We calculated the elastic constant C12, Debye temperature and c-axis product of resistivity and mean free path of 15 crystals that contain molybdenum with PBEsol, using the unnamed plane-wave code. The results are collected in the table.

\begin{tabular}{lrrrr}
\hline
crystal & structure & C12 (GPa) & elastic Debye temperature (K) & c-axis product of resistivity and mean free path (×10⁻¹⁶ Ω m²) \\
\hline
Ta2VMo3 & P4/mmm & 163 & 332.9 & 7.44 \\
TiAlWMo & P4mm & 145 & 423.2 & 31.24 \\
CoCu2Mo & P4mm & 136 & 432.2 & 20.09 \\
Cu2Mo & P6/mmm & 143 & 437.0 & 6.10 \\
Mo2SbP & P-6m2 & 112 & 451.4 & 7.73 \\
AlWMoC & P3m1 & 216 & 483.7 & 23.82 \\
TaWMoP3 & R3 & 135 & 493.6 & 8.29 \\
TaWMoP3 & P-6 & 132 & 498.5 & 16.85 \\
TaNbMoP3 & P-6 & 116 & 529.1 & 14.77 \\
HfVMoC2 & R3m & 111 & 550.5 & 17.98 \\
ZrNbMoC2 & R3m & 104 & 571.5 & 19.34 \\
Mo2AlC & P-6m2 & 186 & 587.2 & 30.22 \\
Ta2MoN3 & P-6m2 & 188 & 596.6 & 16.25 \\
AlCo2Mo & P4/mmm & 109 & 599.5 & 13.85 \\
VMoC & P3m1 & 120 & 657.8 & 8.09 \\
\hline
\end{tabular}

The c-axis product of resistivity and mean free path ranges from 6.10 ×10⁻¹⁶ Ω m² for Cu2Mo to 31.24 ×10⁻¹⁶ Ω m² for TiAlWMo. In this table, the elastic constant C12 and the c-axis product of resistivity and mean free path show no clear relation.